Band gap and ionisation energy across sheets that contain gallium

The band gap and ionisation energy below were calculated for 10 sheets that contain gallium with LDA, using GPAW. Relaxation of the structures was done earlier with PBE+D3(BJ), not with the method used here.

```
crystal,form,band gap (eV),ionisation energy (eV)
AlGaIn2Se6,single layer,1.04,5.6
GaS,4 layers,1.59,5.9
GaTe,single layer,1.46,5.6
GaSe,"turned 180°, Se over a hollow",1.29,5.4
LiGaCl4,3 layers,3.00,7.9
GaAgBr4,single layer,1.28,6.3
GaInSeS,"turned 180°, Se over a hollow",0.92,5.8
Ga5InTe6,2 layers,1.15,4.9
AlGaCl6,2 layers,3.61,8.0
Li3AlGa2S6,2 layers,2.13,6.9
```

Band gap and ionisation energy mostly rise together: a larger band gap usually means a higher ionisation energy. Compare GaSe and GaInSeS: the band gap of GaSe is larger (1.29 eV against 0.92 eV), but its ionisation energy is lower (5.4 eV against 5.8 eV).